Calculations with r2SCAN in the unnamed plane-wave code provide the electronic permittivity and elastic constant C11 of 6 crystals of two elements, which are set out in the table below.

| crystal | structure | electronic relative permittivity | C11 (GPa) |
|---|---|---|---|
| SiO2 | P4_12_12 | 2.202 | 57 |
| MgTe | NiAs type | 7.584 | 85 |
| Hf3N4 | I-43d | 10.076 | 168 |
| Y2O3 | P-3m1 | 4.112 | 262 |
| HfO2 | rutile | 4.368 | 285 |
| ZrO2 | P4_2/nmc | 5.075 | 376 |

Of all the crystals listed, ZrO2 shows the highest elastic constant C11 (376 GPa), while the lowest elastic constant C11 belongs to SiO2 (57 GPa). In this table, the electronic permittivity and the elastic constant C11 do not appear to be related in any clear way.